## Data on crystals that contain antimony: Young's modulus, maximum zone-centre phonon frequency without LO shift and minimum optical phonon frequency

Listed here are 9 crystals that contain antimony together with their Young's modulus, maximum zone-centre phonon frequency without LO shift and minimum optical phonon frequency, which were computed with PET-OMat-S using UPET.

| crystal | structure | Young's modulus (GPa) | max. phonon at Γ, no LO shift (cm⁻¹) | min. optical phonon at Γ (cm⁻¹) |
|---|---|---|---|---|
| GaB3SbN3 | R3m | 94 | 1249.6 | 184 |
| AlIn2SbN2 | Pm | 60 | 772.0 | 25 |
| In4BSb5 | Cm | 57 | 507.8 | 33 |
| Al5GaSb4P2 | Cm | 80 | 362.1 | 46 |
| Al4Bi2SbP | Pmm2 | 69 | 351.6 | 40 |
| LiNd2AgSb4 | P-4m2 | 78 | 321.4 | 48 |
| Ga2In2SbAs2P | Pmm2 | 73 | 300.3 | 50 |
| Ni3Cu3Sb2 | Pmm2 | 103 | 227.9 | 89 |
| Pt4Bi7Sb | R3 | 62 | 144.7 | 33 |

The minimum optical phonon frequency and the Young's modulus tend to rise together: where the minimum optical phonon frequency is higher, the Young's modulus is mostly higher too. Ga2In2SbAs2P and Al5GaSb4P2 go against this: Ga2In2SbAs2P has the higher minimum optical phonon frequency of the two (50 cm⁻¹ against 46 cm⁻¹), yet its Young's modulus is lower (73 GPa against 80 GPa).